The table below lists the static permittivity and mean nearest-neighbour distance of 9 crystals of space group F-43m, all calculated with PBE in VASP.

```
crystal    static relative permittivity  mean nearest-neighbour distance (Å)
MgZnGa4O8                         11.18                                2.004
MgZnIn4O8                         10.75                                2.097
NaTiTlF6                           9.96                                2.075
ZnAl4CdO8                          9.81                                1.958
NaLiSiH6                           9.24                                1.740
MgZnAl4O8                          8.90                                1.939
HfTiO4                             5.01                                1.841
TiSiO4                             4.96                                1.662
HfSnO4                             3.99                                1.937
```

Crystals with a higher static permittivity mostly have a larger mean nearest-neighbour distance as well, although this is a tendency rather than a strict rule. NaLiSiH6 and HfSnO4 go against this. The static permittivity is higher for NaLiSiH6 (9.24) than for HfSnO4 (3.99), whereas the mean nearest-neighbour distance of NaLiSiH6, 1.740 Å, is smaller than that of HfSnO4, 1.937 Å. If we take only the 4 crystals that contain zinc, we find a mean static permittivity of 10.16, compared with 6.63 for all others.